Below are mean nearest-neighbour distance and formation energy of 9 crystals that contain hafnium. The values come from r2SCAN-L calculations run in VASP. The mean atomic mass column comes from the chemical formula, not from the calculations.

| crystal | structure | mean nearest-neighbour distance (Å) | formation energy (eV/atom) | mean atomic mass (u) |
|---|---|---|---|---|
| ZrHf2N2 | R3m | 2.273 | -1.58 | 95.2 |
| HfW2N | Cmmm | 2.159 | -0.34 | 140.0 |
| Hf3Pt | Pm-3n | 2.775 | -0.49 | 182.6 |
| HfTi2N | Cmmm | 2.115 | -1.08 | 72.1 |
| Hf3TiN4 | Pmmm | 2.219 | -1.86 | 79.9 |
| Y3HfN4 | Cmmm | 2.340 | -1.94 | 62.7 |
| MgHfN2 | P3m1 | 2.068 | -1.57 | 57.7 |
| HfMo2N | Cmmm | 2.150 | -0.49 | 96.1 |
| Hf3VCo4 | Im-3m | 2.690 | -0.36 | 102.8 |

A higher formation energy generally goes with a higher mean atomic mass, though not in every case. HfTi2N and ZrHf2N2 go against this tendency. HfTi2N has the higher formation energy (-1.08 eV/atom against -1.58 eV/atom), yet its mean atomic mass is lower: 72.1 u against 95.2 u.

The same break in the trend shows for MgHfN2 and Hf3TiN4. The formation energy of MgHfN2 is higher, -1.57 eV/atom against -1.86 eV/atom, while its mean atomic mass (57.7 u) is lower than that of Hf3TiN4 (79.9 u). HfW2N has the highest formation energy, -0.34 eV/atom. Y3HfN4 has the lowest, -1.94 eV/atom.